Computed change in volume per atom, maximum atomic spin moment and substitution energy of point defects in crystals that contain oxygen

The table covers 13 point defects in crystals that contain oxygen. Their change in volume per atom, maximum atomic spin moment and substitution energy were not measured but calculated, using r2SCAN+D3(BJ)-ATM as implemented in the unnamed code.

| crystal | crystal structure | defect | change in volume (%) | max. spin moment of an atom (μB) | substitution energy (eV) |
|---|---|---|---|---|---|
| K3NaSe2O8 | P-3m1 | V-doped, cell of 42 atoms | 0.72 | 0.389 | -3.77 |
| NbInO4 | P2/c | Si-doped, cell of 24 atoms | -5.78 | 0.385 | 0.14 |
| In2Ge2O7 | C2/m | B-doped, cell of 33 atoms | -3.53 | 0.400 | 0.93 |
| Ga2O3 | C2/m | Ca-doped, cell of 30 atoms | 4.14 | 0.196 | 1.24 |
| Cu4O3 | I4_1/amd | Cl-doped, cell of 28 atoms | 5.79 | 0.612 | 2.60 |
| Ba3In2SeO5 | P4/mmm | Bi-doped, cell of 44 atoms | 1.78 | 0.589 | 3.34 |
| Ta2O5 | Cmmm | Y-doped, cell of 28 atoms | 2.38 | 0.342 | 3.54 |
| MgO | I4/mmm | N-doped, +0.8% biaxial strain in the (001) plane, cell of 54 atoms | 0.29 | 0.581 | 6.26 |
| HfO2 | P4_2/nmc | W-doped, cell of 48 atoms | -0.70 | 1.119 | 6.30 |
| Si2N2O | Cmc2_1 | H-doped, cell of 60 atoms | 0.77 | 0.114 | 7.09 |
| LiTaO3 | R3c | P-doped, cell of 40 atoms | 4.12 | 0.421 | 7.90 |
| ZrSiO4 | I4_1/amd | As-doped, cell of 48 atoms | 3.48 | 0.332 | 9.42 |
| LaAlO3 | R-3c | Ag-doped, cell of 40 atoms | 3.59 | 0.841 | 10.37 |

Of all entries, W-doped HfO2 had the largest maximum atomic spin moment, at 1.119 μB, and H-doped Si2N2O the smallest, at 0.114 μB. The substitution energy and the maximum atomic spin moment showed no clear relation in this table. Although N-doped MgO and W-doped HfO2 were close in substitution energy, at 6.26 eV and 6.30 eV, their maximum atomic spin moments of 0.581 μB and 1.119 μB were clearly apart. All defects were treated as neutral. Their energies refer to atoms exchanged with the pure elements.